For 10 crystals that contain strontium, the band gaps were calculated with r2SCAN, using Quantum ESPRESSO 7.5, and are listed in the table. The crystal structures had been relaxed with PBE before these calculations. The mean atomic mass is not a result of the calculations. It follows directly from the formula.

| crystal | band gap (eV) | mean atomic mass (u) |
|---|---|---|
| BaSrAl8 (Cmmm) | 0.00 | 44.08 |
| Sr2TiTaO6 (P4/mmm) | 0.00 | 50.01 |
| BaSrI2O (Ima2) | 3.71 | 98.95 |
| BaSrHfTiO6 (F-43m) | 2.91 | 54.73 |
| Sr2ZrHfO6 (Amm2) | 4.02 | 54.09 |
| SrHfO3 (P4mm) | 4.00 | 62.82 |
| Sr2ZrTiO6 (P4/mmm) | 2.29 | 41.03 |
| SrYTaZnO6 (F-43m) | 3.11 | 51.89 |
| BaSrCa4F12 (C2/m) | 7.46 | 34.07 |
| BaSrF4 (P4/mmm) | 7.00 | 50.16 |

There is no clear connection between the mean atomic mass and the band gap of these crystals.